## Calculated values of maximum gap near the Fermi level and distance to the site's neighbours for point defects in crystals that contain nitrogen

For 10 point defects in crystals that contain nitrogen, the maximum gap near the Fermi level and distance to the site's neighbours were calculated with r2SCANh, using the unnamed code, and are given in the following table.

| crystal | crystal structure | defect | max. gap near the Fermi level (eV) | mean distance to neighbours (Å) |
|---|---|---|---|---|
| AgBC4N4 | P-43m | P-doped, cell of 40 atoms | 4.72 | 1.53 |
| Al6C3N2 | R-3m | Ga-doped, cell of 44 atoms | 0.38 | 1.93 |
| Si2N2O | Cmc2_1 | Mo-doped, cell of 60 atoms | 2.91 | 1.93 |
| Zn2PN3 | Cmc2_1 | 25% Sb | 3.04 | 1.95 |
| Si3N4 | P6_3/m | 8.33% Nb | 2.19 | 1.96 |
| Ca2NiN2 | I4/mmm | As-doped, cell of 30 atoms | 1.45 | 2.13 |
| TaNO | C2/m | Bi-doped, cell of 48 atoms | 2.37 | 2.18 |
| ScN | rock salt | Y-doped, cell of 54 atoms | 0.92 | 2.32 |
| InN | wurtzite | Na-doped, cell of 48 atoms | 0.42 | 2.35 |
| AlN | wurtzite | Br-doped, cell of 72 atoms | 4.83 | 2.45 |

The largest distance to the site's neighbours in the table belongs to Br-doped AlN, with 2.45 Å, and the smallest to P-doped AgBC4N4, with 1.53 Å. Within this table, the maximum gap near the Fermi level and the distance to the site's neighbours show no clear relation.